The table below lists the effective electron mass and volume per atom of 12 crystals that contain selenium. All values were calculated with PBEsol in VASP 6.6.1.

| crystal | structure | electron mass (mₑ) | volume per atom (Å³) |
|---|---|---|---|
| Cd4Te3Se | P3m1 | 0.05 | 32.684 |
| ZnCd3Te2Se2 | Pm | 0.06 | 29.577 |
| ZnCd5Se4S2 | R3 | 0.08 | 25.982 |
| Zn5Te4Se | Imm2 | 0.08 | 26.768 |
| Zn2TeSe | Cm | 0.09 | 25.070 |
| ZnCd5SeS5 | Cm | 0.11 | 24.338 |
| Mg2AlCuSe4 | I-42m | 0.15 | 23.651 |
| AlAgSiSe4 | I-4 | 0.20 | 23.745 |
| Mg5ZnSe6 | C2/m | 0.30 | 19.926 |
| Ba4Se3S | Pm-3m | 0.40 | 34.312 |
| ZnH4SeN2 | P2_1 | 0.47 | 10.934 |
| La4SeS3O4 | Cm | 0.51 | 19.200 |

In general, the effective electron mass falls as the volume per atom rises, though not in every case. The tendency does not hold for Ba4Se3S and Zn2TeSe: Ba4Se3S has the larger volume per atom, 34.312 Å³ against 25.070 Å³, but a larger effective electron mass, 0.40 mₑ against 0.09 mₑ. A mean volume per atom of 28.525 Å³ is found for the 4 crystals that contain tellurium. The rest of the table gives a mean of 22.761 Å³. The volume per atom ranges from 10.934 Å³ for ZnH4SeN2 to 34.312 Å³ for Ba4Se3S.